For 12 crystals that contain bismuth, the density and minimum direct gap below were calculated with PBEsol using the unnamed plane-wave code. The formula, not the calculation, gives the mean atomic mass.

| crystal | structure | density (g/cm³) | minimum direct gap (eV) | mean atomic mass (u) |
|---|---|---|---|---|
| Bi2O3 | P-3m1 | 10.2 | 1.52 | 93.19 |
| Bi4PIO4 | C2/m | 9.1 | 0.26 | 105.78 |
| LuAl2BiO6 | P4/mmm | 8.7 | 3.05 | 53.39 |
| Tl3BiSe3 | R3m | 8.5 | 0.66 | 151.29 |
| LiBiO2 | R-3m | 7.8 | 1.38 | 61.98 |
| Bi2SCl2O | P-4m2 | 7.0 | 1.49 | 89.49 |
| KBiO2 | R-3m | 6.8 | 1.67 | 70.02 |
| LiTiSnBiO6 | R3 | 6.7 | 2.29 | 47.85 |
| ScAl2BiO6 | R3 | 6.5 | 3.01 | 40.39 |
| RbNaBi2F8 | P2/m | 5.6 | 4.52 | 56.53 |
| LiBiPCl | Pmn2_1 | 5.1 | 0.67 | 70.59 |
| KBiS2 | R-3m | 4.9 | 1.71 | 78.05 |

As a rule, the mean atomic mass is lower where the minimum direct gap is larger. Bi2O3 and LiBiPCl run against the tendency. Bi2O3 has the larger minimum direct gap, 1.52 eV against 0.67 eV, yet the higher mean atomic mass, 93.19 u against 70.59 u. The same reversal holds for KBiS2 relative to LiBiO2: a larger minimum direct gap (1.71 eV against 1.38 eV) together with a higher mean atomic mass (78.05 u against 61.98 u).